Results for crystals of two elements: elastic constant C12 and heat capacity at 300 K

For 7 crystals of two elements, the elastic constant C12 and heat capacity at 300 K were calculated with PET-OMAD-S in UPET 0.3.1. The results are given in the following table.

| crystal | C12 (GPa) | isobaric heat capacity at 300 K (J/(K·mol of atoms)) |
|---|---|---|
| BaSe3 (P-42_1m) | 34 | 25.07 |
| Ti3Hg (Pm-3n) | 67 | 23.77 |
| PtAs2 (Pa-3) | 77 | 23.50 |
| Al3Pt (Pm-3n) | 90 | 23.87 |
| Al3Mo2 (I4/mmm) | 149 | 22.48 |
| AlRu (CsCl type) | 157 | 22.49 |
| MoB (I4_1/amd) | 182 | 18.80 |

- The heat capacity at 300 K tends to decrease as the elastic constant C12 increases. Crystals whose elastic constant C12 is higher mostly show a lower heat capacity at 300 K.
- The tendency is not followed by Al3Pt and Ti3Hg. Here Al3Pt has the higher elastic constant C12, 90 GPa compared with 67 GPa, while its heat capacity at 300 K of 23.87 J/(K·mol of atoms) is higher than the value of 23.77 J/(K·mol of atoms) for Ti3Hg.
- At 25.07 J/(K·mol of atoms), the heat capacity at 300 K of BaSe3 is the highest in this set. That of MoB, at 18.80 J/(K·mol of atoms), is the lowest.